**Computed distance to the site's neighbours, change in volume per atom and maximum atomic spin moment for point defects in crystals that contain hydrogen**

The table lists the distance to the site's neighbours, change in volume per atom and maximum atomic spin moment of 16 point defects in crystals that contain hydrogen, calculated with PBEsol in VASP 6.6.1.

```
crystal,crystal structure,defect,mean distance to neighbours (Å),change in volume (%),max. spin moment of an atom (μB)
Ba2H3NO6,P-62m,"Y-doped, cell of 24 atoms",2.586,-9.67,0.242
CaH2CClO3,C2/m,"Sc-doped, cell of 32 atoms",2.280,-3.59,0.129
CaH12I2O6,P321,"Se-doped, cell of 42 atoms",2.404,-3.24,0.436
MnHO2,P2_1/c,12.5% Zn,2.096,-2.50,3.681
GdH2,fluorite,12.5% Lu,2.186,-1.96,6.823
Mg3H3N,Pm-3m,"Cu-doped, cell of 28 atoms",2.029,-1.73,0.396
AlH6ClO4,C2/c,"S-doped, cell of 48 atoms",2.209,-0.16,0.507
LiH2BrO,Cmcm,"Se-doped, cell of 40 atoms",2.287,-0.08,0.450
SrLiTiH6,F-43m,"Sn-doped, cell of 36 atoms",1.857,0.02,0.940
CsKMnH6,F-43m,"Cr-doped, cell of 36 atoms",1.693,0.12,3.061
ZrCoH3,Cmcm,12.5% Ni,1.732,0.16,0.205
FeHO2,Pnma,6.25% N,1.731,0.21,1.058
KPTeH2O3,Cm,"Si-doped, cell of 32 atoms",1.653,1.41,0.176
FeHSe2,Pnnm,"12.5% Mg, +0.8% biaxial strain in the (001) plane",2.549,2.08,0.863
LaCeH4,R-3m,25% Sr,2.482,2.47,0.774
TiHClO,Pmm2,25% Te,2.486,5.96,0.952
```

The largest maximum atomic spin moment belongs to GdH2 with 12.5% Lu (6.823 μB). The smallest belongs to Sc-doped CaH2CClO3 (0.129 μB). For these crystals, the maximum atomic spin moment and the change in volume per atom appear unrelated.